Point defects in crystals that contain silicon compared by gap between filled and empty levels and maximum atomic spin moment

Here 16 point defects in crystals that contain silicon are set side by side by their gap between filled and empty levels and maximum atomic spin moment. Every value was computed with HSE06@PBE using GPAW 26.7.0. The structures themselves were not optimized in this step but had already been relaxed with LDA.

```
crystal,crystal structure,defect,gap between filled and empty levels (eV),max. spin moment of an atom (μB)
Si3N4,I-43d,"C-doped, cell of 28 atoms",2.24,0.2
SiGeO4,Pc,"B-doped, cell of 24 atoms",1.07,0.2
SiO2,P4_12_12,"F interstitial, cell of 25 atoms",1.25,0.2
MgSiN2,Pna2_1,"C-doped, cell of 32 atoms",1.59,0.2
Mg2SiSnN4,I-4,"N interstitial, cell of 33 atoms",2.17,0.2
MgSiO3,C2/m,"N-doped, cell of 30 atoms",2.54,0.3
Li2Si2O5,Ccc2,"N-doped, cell of 36 atoms",2.58,0.3
Si2CO6,C2,16.7% N,2.56,0.3
TaAlSi2O8,I-4m2,"Si vacancy (site 2 of 2), cell of 23 atoms",2.42,0.6
Si5GeN8,Pm,"C-doped, cell of 42 atoms",2.29,0.2
SiGeN2O,Cm,"N vacancy (next to 2 Ge and 1 Si), cell of 29 atoms",1.11,0.1
Si2GeN4,P2_1/m,"C-doped, cell of 28 atoms",2.02,0.2
Si3SnO8,Cmmm,12.5% N,2.18,0.3
Si2N2O,Cmc2_1,"Cl-doped, cell of 30 atoms",1.13,0.2
Si9Ge3N16,P1,"N vacancy (site 8 of 16), cell of 27 atoms",1.33,0.2
Si3H,–,"H vacancy, sheet, cell of 31 atoms",0.97,0.2
```

In most cases, the crystals with the larger gap between filled and empty levels are also the ones with the larger maximum atomic spin moment. The trend does not always hold. N-doped Li2Si2O5 has a larger gap between filled and empty levels than the Si vacancy in TaAlSi2O8 (2.58 eV against 2.42 eV), yet its maximum atomic spin moment is smaller: 0.3 μB compared with 0.6 μB. At one end of the range stands N-doped Li2Si2O5, whose gap between filled and empty levels of 2.58 eV is the largest here. At the other end is the H vacancy in Si3H, with 0.97 eV.